**Point defects in crystals that contain oxygen and their change in volume per atom and distance to the site's neighbours**

This section reports the change in volume per atom and distance to the site's neighbours of 14 point defects in crystals that contain oxygen. The values were computed at the PET-OMat-S level using UPET.

```
crystal	crystal structure	defect	change in volume (%)	mean distance to neighbours (Å)
MgCr4CoO8	F-43m	12.5% N	-1.3	1.9901
HfGeO4	P6_3mc	H-doped, cell of 36 atoms	-1.1	1.8445
LaFeBi2O6	R3	Sn-doped, cell of 40 atoms	-1.0	2.1404
MgZnCdO3	P3m1	Li-doped, cell of 24 atoms	-0.8	2.2133
Ga2O3	R-3c	4.17% N	0.6	1.9707
ZrO2	Pca2_1	6.25% N	0.7	2.1789
Cu2O	Pn-3m	6.25% Mg	1.4	1.9304
HfTi2GeO8	P2/m	F-doped, cell of 24 atoms	1.5	2.1322
Ta2O5	Pmmn	12.5% In	2.7	2.1607
Li4TiO4	Cmcm	In-doped, cell of 36 atoms	3.0	2.0800
LaLuO3	Pnma	4.17% Cl	3.0	2.6888
LaAlO3	Imma	25% Zn	4.0	2.0530
TiO2	rutile	3.12% Br	4.7	2.4688
LiBO2	I-42d	Co-doped, cell of 32 atoms	6.3	1.8185
```

The distance to the site's neighbours ranges from 1.8185 Å for Co-doped LiBO2 to 2.6888 Å for LaLuO3 with 4.17% Cl. No clear trend connects the distance to the site's neighbours with the change in volume per atom here. With distances to the site's neighbours of 1.8445 Å and 1.8185 Å, H-doped HfGeO4 and Co-doped LiBO2 are close in distance to the site's neighbours. In change in volume per atom they are far apart, at -1.1 % and 6.3 %. The mean distance to the site's neighbours is 2.2941 Å for the 3 crystals that contain lanthanum. It is 2.0716 Å for all other crystals in the table.